The table below lists the calculated net spin moment per atom, density of states near the Fermi level and degree of spin polarisation near the Fermi level of 8 crystals that contain manganese, obtained with LDA in CP2K 2026.2. The mean atomic mass is included for reference. It follows from the formula and is not an outcome of the calculations.

<table>
<tr><th>crystal</th><th>net moment per atom (μB)</th><th>DOS within 0.2 eV of the Fermi level (states/eV per atom)</th><th>degree of spin polarisation (%)</th><th>mean atomic mass (u)</th></tr>
<tr><td>RbMnSb (P4/nmm)</td><td>1.450</td><td>0.7</td><td>26.8</td><td>87.4</td></tr>
<tr><td>MnNiSb (half-Heusler)</td><td>1.333</td><td>0.2</td><td>97.1</td><td>78.5</td></tr>
<tr><td>Mn2SbAs (P-6m2)</td><td>1.408</td><td>0.5</td><td>12.3</td><td>76.6</td></tr>
<tr><td>MnAs (zinc blende)</td><td>1.789</td><td>0.8</td><td>11.7</td><td>64.9</td></tr>
<tr><td>Mn2CoNiGe2 (P-6m2)</td><td>0.947</td><td>0.7</td><td>18.8</td><td>62.1</td></tr>
<tr><td>MnNiP (P-62m)</td><td>0.751</td><td>0.6</td><td>64.0</td><td>48.2</td></tr>
<tr><td>MnFe3N (Pm-3m)</td><td>1.977</td><td>1.1</td><td>12.4</td><td>47.3</td></tr>
<tr><td>MnMoO4 (Cmmm)</td><td>0.415</td><td>0.5</td><td>34.7</td><td>35.8</td></tr>
</table>

Looking down the table, the crystals with a larger net spin moment per atom mostly show a higher density of states near the Fermi level as well. MnNiSb does not fit this tendency: its net spin moment per atom is larger than that of MnNiP (1.333 μB against 0.751 μB), yet its density of states near the Fermi level is lower (0.2 states/eV per atom against 0.6 states/eV per atom). The mean density of states near the Fermi level is 0.5 states/eV per atom among the 3 crystals that contain antimony and 0.7 states/eV per atom among the rest.